Calculations with HSE06 in VASP gave the effective hole mass, density, transverse speed of sound and effective electron mass of 7 crystals that contain selenium, which are listed in the table.

| crystal | hole mass (mₑ) | density (g/cm³) | transverse speed of sound (km/s) | electron mass (mₑ) |
|---|---|---|---|---|
| Mg2AlAgSe4 (I-42m) | 1.5 | 4.06 | 2.125 | 0.188 |
| Au2Se (Pn-3m) | 0.7 | 9.12 | 0.725 | 0.307 |
| MgSe (zinc blende) | 0.5 | 3.27 | 2.324 | 0.204 |
| MgCdSe2 (P-4m2) | 0.4 | 4.43 | 1.956 | 0.166 |
| GaAgSe2 (I-42d) | 0.3 | 5.55 | 1.878 | 0.118 |
| CdSe (wurtzite) | 0.3 | 5.47 | 1.715 | 0.112 |
| Ga2SiSe (I-42d) | 0.2 | 4.42 | 2.927 | 0.192 |

Of all entries, Ga2SiSe gave the highest transverse speed of sound (2.927 km/s) and Au2Se the lowest (0.725 km/s). Where the transverse speed of sound was higher, the density was usually lower. Against this, GaAgSe2 had a higher transverse speed of sound than CdSe (1.878 km/s and 1.715 km/s), while its density was higher (5.55 g/cm³ and 5.47 g/cm³).